## Computed minimum direct gap and effective electron mass for crystals that contain strontium

We calculated the minimum direct gap and effective electron mass of 10 crystals that contain strontium with LAK, using VASP 6.6.1, and list them in the following table. The geometries come from a prior relaxation with PBE. The listed mean atomic mass derives from composition alone, not from the calculations.

```
crystal,minimum direct gap (eV),mean atomic mass (u),electron mass (mₑ)
Sr2ZnMoO6 (Fm-3m),2.750,43.3,1.70
Sr4Sb2O (I4/mmm),1.537,87.1,0.26
Sr2HfPbO6 (P4/m),2.012,65.7,0.35
Sr3Ti2O7 (I4/mmm),2.771,39.2,0.69
Sr2HfSnO6 (C2/m),4.968,56.8,0.40
Sr3Ti2SnO9 (P4/mmm),2.815,41.4,0.72
Sr2HfPbO6 (C2/m),2.598,65.7,0.41
Sr2TiPbO6 (I4/m),2.093,52.6,0.39
Sr2HfTiO6 (C2/m),3.307,49.8,0.85
Sr2HfPbO6 (P4/mmm),1.669,65.7,0.23
```

The effective electron mass is largest for Sr2ZnMoO6, at 1.70 mₑ, and smallest for Sr2HfPbO6 (P4/mmm), at 0.23 mₑ. Across the table, a higher mean atomic mass generally occurs with a smaller effective electron mass. Compared with Sr3Ti2O7, Sr2ZnMoO6 has a higher mean atomic mass (43.3 u versus 39.2 u) and yet a larger effective electron mass (1.70 mₑ versus 0.69 mₑ). A mean effective electron mass of 0.34 mₑ holds for the 4 crystals that contain lead, compared with 0.77 mₑ for the remaining ones.